The table lists the minimum direct gaps of 17 crystals that contain oxygen, calculated with PBEsol in Elk. Structures had been relaxed with HSE06 before these calculations. The mean atomic mass is not calculated but follows from the formula.

| crystal | structure | minimum direct gap (eV) | mean atomic mass (u) |
|---|---|---|---|
| LaInO3 | cubic perovskite | 2.20 | 60.3 |
| KNbO3 | P4mm | 2.49 | 36.0 |
| MgSnO3 | cubic perovskite | 2.16 | 38.2 |
| Ba2GeO4 | I4/mmm | 2.99 | 58.8 |
| WO3 | ReO3 type | 1.63 | 58.0 |
| NaNbO3 | P4mm | 2.61 | 32.8 |
| Ba2MgO3 | P-3m1 | 2.31 | 57.8 |
| TiO2 | I4_1/amd | 2.45 | 26.6 |
| LaCuO2 | R-3m | 2.47 | 58.6 |
| CaSnO3 | cubic perovskite | 2.74 | 41.4 |
| Ca2MgO3 | P-3m1 | 4.24 | 25.4 |
| CuScO2 | R-3m | 2.22 | 35.1 |
| LaAlO3 | cubic perovskite | 3.54 | 42.8 |
| CsNbO3 | P4mm | 2.48 | 54.8 |
| SrCaO2 | R-3m | 3.53 | 39.9 |
| SnO2 | rutile | 1.06 | 50.2 |
| MgZn2O3 | P-3m1 | 1.85 | 33.8 |

Of these crystals, Ca2MgO3 has the largest minimum direct gap, at 4.24 eV, and SnO2 the smallest minimum direct gap, at 1.06 eV. The minimum direct gap shows no clear dependence on the mean atomic mass in these data.